The formation energy and net spin moment per atom shown in the table for 9 crystals of three elements are not measured but computed, using PBE+U as implemented in VASP 6.6.1. Mean atomic mass is included for comparison, but it comes from the formula and not from the calculations.

```
crystal               formation energy (eV/atom)  net moment per atom (μB)  mean atomic mass (u)
Na2CoF4 (P2_1/c)                           -2.67                       0.4                  25.8
CaCr2F8 (I422)                             -3.15                       0.5                  26.9
MnCr2O4 (I4_1/amd)                         -2.33                       0.0                  31.8
RbV4O8 (Cm)                                -2.49                       0.4                  32.1
Eu2SiO4 (P2_1/c)                           -3.38                       2.0                  56.6
EuMgSi (Pnma)                              -0.42                       0.0                  68.1
EuMnSe2 (Pnma)                             -1.42                       0.0                  91.2
Eu2InCo2 (P4/mbm)                           0.06                       2.4                 107.3
Gd10Al3Ru (P6_3/mmc)                       -0.23                       5.3                 125.3
```

If we order the crystals by formation energy, we see that those with a higher formation energy mostly also have a higher mean atomic mass, though not in every case. Na2CoF4 and Eu2SiO4 run against this tendency. Na2CoF4 has the higher formation energy (-2.67 eV/atom against -3.38 eV/atom), while its mean atomic mass of 25.8 u is lower than the 56.6 u of Eu2SiO4. The formation energy ranges from -3.38 eV/atom for Eu2SiO4 up to 0.06 eV/atom for Eu2InCo2, so these two crystals mark the lowest and the highest formation energy in the table. Among the crystals in the table, 3 contain oxygen. Their mean formation energy is -2.73 eV/atom, whereas the mean for the others is -1.30 eV/atom.